Young's modulus, effective electron mass and bulk modulus of crystals of space group Imm2 that contain nitrogen

For this table I ran the unnamed code with PBE on 6 crystals of space group Imm2 that contain nitrogen and took their Young's modulus, effective electron mass and bulk modulus from the output.

| crystal | Young's modulus (GPa) | electron mass (mₑ) | bulk modulus (GPa) |
|---|---|---|---|
| Zr3Sn3N8 | 206.79 | 0.2 | 175.93 |
| Zr3Hf3N8 | 235.90 | 0.3 | 209.09 |
| YScInN3 | 239.58 | 0.4 | 166.74 |
| Si2N2O | 213.44 | 0.5 | 122.17 |
| Hf2N2O | 60.67 | 0.7 | 72.24 |
| TiSnP2N6 | 151.56 | 0.8 | 160.85 |

The spread in effective electron mass is set by TiSnP2N6, at 0.8 mₑ, and Zr3Sn3N8, at 0.2 mₑ. As far as I can see, effective electron mass tends to drop as bulk modulus rises in this set. I'd point out Zr3Hf3N8 and Zr3Sn3N8 as a counterexample. Zr3Hf3N8 has a bulk modulus of 209.09 GPa and Zr3Sn3N8 one of 175.93 GPa, while their effective electron masses are 0.3 mₑ and 0.2 mₑ, so the effective electron mass of Zr3Hf3N8 is larger.